### Fermi velocity and density of states near the Fermi level for a set of crystals that contain gallium

For 6 crystals that contain gallium, the Fermi velocity and density of states near the Fermi level were calculated with PBEsol, using FLEUR MaX-R8.1, and are collected in the table that follows. The crystal structures used here had previously been relaxed with PBE. The mean atomic mass in the table is not a result of the calculations. It follows directly from the chemical formula.

```json
[
  {"crystal": "NbGa3 (I4/mmm)", "mean atomic mass (u)": 75.52, "mean Fermi velocity (×10⁵ m/s)": 3.367, "DOS within 0.2 eV of the Fermi level (states/eV per atom)": 0.167},
  {"crystal": "Li2GaPt (F-43m)", "mean atomic mass (u)": 69.67, "mean Fermi velocity (×10⁵ m/s)": 8.519, "DOS within 0.2 eV of the Fermi level (states/eV per atom)": 0.345},
  {"crystal": "LiGa2Ru (Heusler)", "mean atomic mass (u)": 61.86, "mean Fermi velocity (×10⁵ m/s)": 7.025, "DOS within 0.2 eV of the Fermi level (states/eV per atom)": 0.425},
  {"crystal": "MnGa (P4/mmm)", "mean atomic mass (u)": 62.33, "mean Fermi velocity (×10⁵ m/s)": 5.041, "DOS within 0.2 eV of the Fermi level (states/eV per atom)": 0.483},
  {"crystal": "LaGa2 (P6/mmm)", "mean atomic mass (u)": 92.79, "mean Fermi velocity (×10⁵ m/s)": 4.691, "DOS within 0.2 eV of the Fermi level (states/eV per atom)": 0.554},
  {"crystal": "GaFeNiPt (F-43m)", "mean atomic mass (u)": 94.84, "mean Fermi velocity (×10⁵ m/s)": 2.822, "DOS within 0.2 eV of the Fermi level (states/eV per atom)": 0.994}
]
```

A general tendency may be observed here: the higher the Fermi velocity, the lower, as a rule, the mean atomic mass. The tendency does not hold in every case. Compare Li2GaPt and LiGa2Ru: the former has the higher Fermi velocity (8.519 ×10⁵ m/s against 7.025 ×10⁵ m/s), but its mean atomic mass is higher (69.67 u against 61.86 u). The Fermi velocity ranges from 2.822 ×10⁵ m/s for GaFeNiPt to 8.519 ×10⁵ m/s for Li2GaPt.